**Calculated minimum direct gaps for crystals of space group P-3m1**

For 17 crystals of space group P-3m1 I give here the minimum direct gaps. The values come from my own calculations with HSEsol, run in the unnamed plane-wave code. The structures used here had been relaxed beforehand with PBE, not with the method of the calculations themselves. The column of mean atomic mass needs no calculation, since the formula fixes it.

| crystal | minimum direct gap (eV) | mean atomic mass (u) |
|---|---|---|
| HfSiO4 | 5.393 | 45.1 |
| Zr2HfO6 | 5.194 | 50.8 |
| AlGaCu2O4 | 3.976 | 36.0 |
| Zr2TiO6 | 3.559 | 36.3 |
| V2Tl4O7 | 3.441 | 79.3 |
| ScGaCu2O4 | 3.280 | 38.2 |
| AlInCu2O4 | 3.101 | 41.6 |
| ScInCu2O4 | 2.784 | 43.9 |
| GaInCu2O4 | 2.673 | 47.0 |
| Mg2PbSe2S | 2.113 | 74.3 |
| Cd2PbSe2S | 1.479 | 103.7 |
| Mg2SnSe3 | 1.356 | 67.4 |
| SiGe2 | 1.178 | 57.8 |
| MgPb2Te2Se | 1.158 | 128.8 |
| CdPb2Te2Se | 1.093 | 143.5 |
| SnPb2Te2Se | 0.725 | 144.5 |
| SnPb2Se3 | 0.409 | 128.3 |

I find the largest minimum direct gap for HfSiO4 and the smallest for SnPb2Se3, at 5.393 eV and 0.409 eV respectively. On the whole, the mean atomic mass is lower where the minimum direct gap is larger. Zr2HfO6 has a larger minimum direct gap than ScGaCu2O4 (5.194 eV against 3.280 eV), yet its mean atomic mass is higher: 50.8 u against 38.2 u. The minimum direct gap hardly differs between SiGe2 (1.178 eV) and MgPb2Te2Se (1.158 eV), yet the mean atomic mass does: 57.8 u against 128.8 u. Among the crystals that contain oxygen, 9 in all, the minimum direct gap averages 3.711 eV. The remaining crystals average 1.189 eV. Calculations of this kind do not show whether all of these crystals can be made, and some of them exist only on paper.